The table lists the density, lattice parameter a, maximum zone-centre phonon frequency without LO shift and minimum optical phonon frequency of 6 crystals of space group F-43m that contain oxygen, calculated with PBE in VASP.

```
crystal     density (g/cm³)  a (Å)  max. phonon at Γ, no LO shift (cm⁻¹)  min. optical phonon at Γ (cm⁻¹)
BaSiSO6                 5.0  7.320                                 587.4                             -411
TlO4F                   4.7  7.392                                 606.5                             -614
BaLaTiAlO6              6.2  7.840                                 739.5                             -114
SrLaNbZnO6              6.1  8.060                                 807.3                             -227
SrLaTaZnO6              7.2  8.074                                 827.5                             -227
SrHfTiPbO6              7.7  8.096                                 812.3                             -120
```

Of all entries, SrHfTiPbO6 has the largest lattice parameter a (8.096 Å) and BaSiSO6 the smallest lattice parameter a (7.320 Å). As a tendency, the maximum zone-centre phonon frequency without LO shift increases with the lattice parameter a. An exception appears when SrHfTiPbO6 is compared with SrLaTaZnO6. With a lattice parameter a of 8.096 Å against 8.074 Å, SrHfTiPbO6 has the larger lattice parameter a, while its maximum zone-centre phonon frequency without LO shift (812.3 cm⁻¹) is lower than that of SrLaTaZnO6 (827.5 cm⁻¹). The 3 crystals that contain strontium have a mean lattice parameter a of 8.077 Å. The others have a mean lattice parameter a of 7.517 Å. The phonon frequencies are tabulated with imaginary values written as negative numbers. A structure with an imaginary frequency is not stable in this form.